For this exercise we take 7 films that contain germanium and tabulate their mean nearest-neighbour distance and surface energy. Every value was calculated with r2SCAN+SOC, using the unnamed code.

<table>
<tr><th>crystal</th><th>crystal structure</th><th>film</th><th>mean nearest-neighbour distance (Å)</th><th>surface energy (J/m²)</th></tr>
<tr><td>SrGeF6(110)</td><td>Fm-3m</td><td>5.9 Å</td><td>1.8605</td><td>0.52</td></tr>
<tr><td>BaAg2Ge2(100)</td><td>I4/mmm</td><td>4.6 Å</td><td>2.6947</td><td>0.82</td></tr>
<tr><td>SrAlGe(11-20)</td><td>P-6m2</td><td>6.4 Å</td><td>2.7367</td><td>0.89</td></tr>
<tr><td>Si6GeC(11-20)</td><td>R3m</td><td>3.7 Å</td><td>2.0976</td><td>0.98</td></tr>
<tr><td>IrGeP(110)</td><td>Pmn2_1</td><td>10.1 Å</td><td>2.3275</td><td>1.38</td></tr>
<tr><td>WGe2(101)</td><td>I4/mmm</td><td>6.1 Å</td><td>2.6398</td><td>1.63</td></tr>
<tr><td>Zr2TaGe2(100)</td><td>P4/mbm</td><td>10.4 Å</td><td>2.6780</td><td>2.46</td></tr>
</table>

Knowing the mean nearest-neighbour distance of a crystal in this table tells us little about its surface energy. Compare BaAg2Ge2(100) and Zr2TaGe2(100). Their mean nearest-neighbour distances are nearly equal (2.6947 Å and 2.6780 Å), whereas the surface energy is 0.82 J/m² for the one and 2.46 J/m² for the other. At one end of the range of surface energies stands Zr2TaGe2(100), with 2.46 J/m². At the other end is SrGeF6(110), with 0.52 J/m².